For 10 crystals that contain titanium, the maximum atomic spin moment and mean nearest-neighbour distance were calculated with PBEsol, using VASP. The values are given in the table below.

| crystal | max. spin moment of an atom (μB) | mean nearest-neighbour distance (Å) |
|---|---|---|
| TiZn2 (cubic Laves) | 0.8 | 2.6283 |
| Ti3O5 (Cmcm) | 0.5 | 1.9242 |
| LaTiAl2O6 (Imm2) | 0.9 | 1.9425 |
| Ti4WCN4 (P3m1) | 0.3 | 2.1170 |
| TiNi4Mo (F-43m) | 0.6 | 2.4633 |
| Ti2VFe3 (P-3m1) | 0.3 | 2.4728 |
| ZrTiTa2Co8 (P3m1) | 0.6 | 2.4630 |
| TiCu (Pmma) | 0.2 | 2.6121 |
| HfTiNbVO8 (Pm) | 1.6 | 1.9692 |
| TiCo8W3 (P3m1) | 0.1 | 2.4232 |

The mean nearest-neighbour distance ranges from 1.9242 Å for Ti3O5 to 2.6283 Å for TiZn2. The values of the mean nearest-neighbour distance and of the maximum atomic spin moment show no evident relation to each other in this table. The mean nearest-neighbour distance is nearly the same for LaTiAl2O6 and HfTiNbVO8, at 1.9425 Å and 1.9692 Å. Their maximum atomic spin moment, however, is 0.9 μB and 1.6 μB.